Below are maximum gap near the Fermi level and maximum atomic spin moment for 13 point defects in crystals that contain oxygen. They come from calculations with LAK, carried out in VASP 6.6.1. The structures used here come from earlier relaxations with r2SCAN.

```
crystal    crystal structure                             defect  max. gap near the Fermi level (eV)  max. spin moment of an atom (μB)
Si3GeO8                   C2          B-doped, cell of 24 atoms                                 5.0                             0.256
K2CO3                   C2/c                              25% B                                 3.9                             0.302
MgO                rock salt         Ag-doped, cell of 32 atoms                                 3.8                             0.441
Al3GaO6                   Cm          N-doped, cell of 40 atoms                                 3.2                             0.523
Ta2O5                   Cmmm                             25% Sn                                 2.9                             0.149
CO2                 P4_12_12                             25% Sb                                 2.7                             0.246
Zr2HfTiO8                I-4         Sb-doped, cell of 48 atoms                                 2.7                             0.253
MgO2                    Pa-3                            3.12% B                                 2.5                             0.137
SiO2                P4_12_12                             25% Fe                                 2.0                             3.360
AlInO3                   R-3          N-doped, cell of 40 atoms                                 1.8                             0.570
CaSnO3                   R-3         Bi-doped, cell of 40 atoms                                 1.8                             0.162
YNbO4                   P2/c  Cu interstitial, cell of 25 atoms                                 1.6                             0.765
PbTiO3                  P4mm                             25% In                                 0.8                             0.431
```

Sorting by maximum gap near the Fermi level does not bring the maximum atomic spin moments into any recognisable order. The largest maximum gap near the Fermi level in the table belongs to B-doped Si3GeO8 (5.0 eV), the smallest to PbTiO3 with 25% In (0.8 eV).